# Results on change in volume per atom and distance to the site's neighbours for point defects in crystals that contain tellurium

For 7 point defects in crystals that contain tellurium, the change in volume per atom and distance to the site's neighbours have been calculated with PET-OMat-S, using UPET. The results are collected in the table below.

| crystal | crystal structure | defect | change in volume (%) | mean distance to neighbours (Å) |
|---|---|---|---|---|
| ScCuTeS | Pmm2 | Zr-doped, cell of 32 atoms | 0.186 | 2.44 |
| Mg3TeS2 | P3m1 | Zn-doped, cell of 24 atoms | -1.111 | 2.56 |
| ReMoTe2S2 | Imm2 | Bi-doped, cell of 24 atoms | 8.665 | 2.86 |
| Zn2Pb4Te5Se | Pm | 20% P | -6.334 | 2.87 |
| ZrTe | NiAs type | Br-doped, cell of 36 atoms | -0.742 | 2.92 |
| ZrGeTe | P4/nmm | 25% Hf | -0.374 | 2.96 |
| Pb3TeS2 | P-3m1 | Cl-doped, cell of 24 atoms | -0.673 | 3.25 |

A comparison of distance to the site's neighbours and change in volume per atom across the table reveals no clear trend. For Bi-doped ReMoTe2S2 and Zn2Pb4Te5Se with 20% P, the distances to the site's neighbours agree closely, at 2.86 Å and 2.87 Å, whereas the changes in volume per atom, 8.665 % and -6.334 %, are clearly distinct. Of the crystals in the table, Bi-doped ReMoTe2S2 has the largest change in volume per atom, at 8.665 %, and Zn2Pb4Te5Se with 20% P the smallest, at -6.334 %.